Substitution energy, distance to the site's neighbours and change in volume per atom across zirconium-doped crystals that contain carbon

For 21 zirconium-doped crystals that contain carbon, the substitution energy, distance to the site's neighbours and change in volume per atom were calculated with PBE, using VASP. The results are collected in the table that follows.

| crystal | crystal structure | defect | substitution energy (eV) | mean distance to neighbours (Å) | change in volume (%) |
|---|---|---|---|---|---|
| HfC | rock salt | Zr-doped, cell of 32 atoms | 0.2 | 2.3378 | 0.26 |
| Ti3CN2 | P-3m1 | Zr-doped, cell of 24 atoms | 0.3 | 2.1977 | 2.48 |
| TiNbCN | R3m | Zr-doped, cell of 28 atoms | 0.2 | 2.2396 | 1.94 |
| TaNb2CN2 | P3m1 | Zr-doped, cell of 24 atoms | 0.3 | 2.3067 | 1.18 |
| Ta3Nb2C5 | R-3m | Zr-doped, cell of 40 atoms | -0.7 | 2.2902 | 0.67 |
| Hf2TaWC3 | R3m | Zr-doped, cell of 28 atoms | -0.3 | 2.2937 | 1.15 |
| LaB4C2 | Amm2 | Zr-doped, cell of 28 atoms | 2.1 | 3.0102 | -1.05 |
| TaNbC | P3m1 | Zr-doped, cell of 27 atoms | 0.2 | 2.2710 | 0.98 |
| TiTa3C4 | Pm-3m | Zr-doped, cell of 32 atoms | 0.2 | 2.2870 | 1.35 |
| HfTaNbC3 | P3m1 | Zr-doped, cell of 24 atoms | -0.7 | 2.3010 | 1.14 |
| HfTi2C3 | P-3m1 | Zr-doped, cell of 24 atoms | 0.3 | 2.2919 | 0.37 |
| TaNbC2 | R-3m | Zr-doped, cell of 28 atoms | -0.8 | 2.2883 | 0.95 |
| TiSiC2 | P3m1 | Zr-doped, cell of 32 atoms | 0.5 | 2.1321 | 1.64 |
| Hf7TiC4N4 | Pmm2 | Zr-doped, cell of 32 atoms | 0.2 | 2.2957 | 0.26 |
| HfMoC | P3m1 | Zr-doped, cell of 27 atoms | 0.2 | 2.2696 | 0.28 |
| Hf2Ta2CN3 | P-6m2 | Zr-doped, cell of 32 atoms | 0.0 | 2.3007 | 0.23 |
| HfNb3C4 | R-3m | Zr-doped, cell of 32 atoms | 0.2 | 2.3110 | 0.24 |
| TaNbCN | R3m | Zr-doped, cell of 28 atoms | -1.2 | 2.2779 | 0.75 |
| Hf2TiCN2 | P-3m1 | Zr-doped, cell of 24 atoms | -0.2 | 2.2544 | 1.99 |
| TiTaC2 | P4/mmm | Zr-doped, cell of 32 atoms | 0.0 | 2.2539 | 1.10 |
| TiCrAlC | P6_3mc | Zr-doped, cell of 32 atoms | 0.7 | 2.2172 | 1.83 |

The table points to an inverse tendency: the distance to the site's neighbours mostly declines as the change in volume per atom grows. The trend fails for Zr-doped TaNb2CN2 against Zr-doped HfMoC: Zr-doped TaNb2CN2 leads in change in volume per atom (1.18 % against 0.28 %), but its distance to the site's neighbours is larger (2.3067 Å against 2.2696 Å). The defect energies apply to neutral defects, with atoms exchanged with the pure elements.